Below are 14 crystals that contain nitrogen with their density of states near the Fermi level and Fermi velocity. All values were calculated with LDA using GPAW. All calculations use structures relaxed earlier with PBE.

```
crystal  structure  DOS within 0.2 eV of the Fermi level (states/eV per atom)  mean Fermi velocity (×10⁵ m/s)
NbAlN2        P3m1                                                       0.44                            3.05
TaNbCN          Cm                                                       0.52                            3.35
TaCrCN        Pmm2                                                       0.21                            3.07
WMoN2         Pmm2                                                       0.53                            5.34
Ta2N     CdI2 type                                                       0.38                            6.56
NbN      NiAs type                                                       0.21                            4.52
HfNbN2      P4/mmm                                                       0.44                            8.38
MoN      NiAs type                                                       0.49                            6.78
TaNbCN        Pmm2                                                       0.55                            3.65
CdGeBiN       P3m1                                                       0.19                            3.52
TaAlN2       P-3m1                                                       0.22                            5.11
TiCrN2      P4/mmm                                                       0.49                            4.18
NbCrN2        P3m1                                                       0.61                            2.97
Ti2PN       P4/mmm                                                       0.58                            5.12
```

In this table, density of states near the Fermi level and Fermi velocity show no clear relation. Density of states near the Fermi level ranges from 0.19 states/eV per atom for CdGeBiN to 0.61 states/eV per atom for NbCrN2.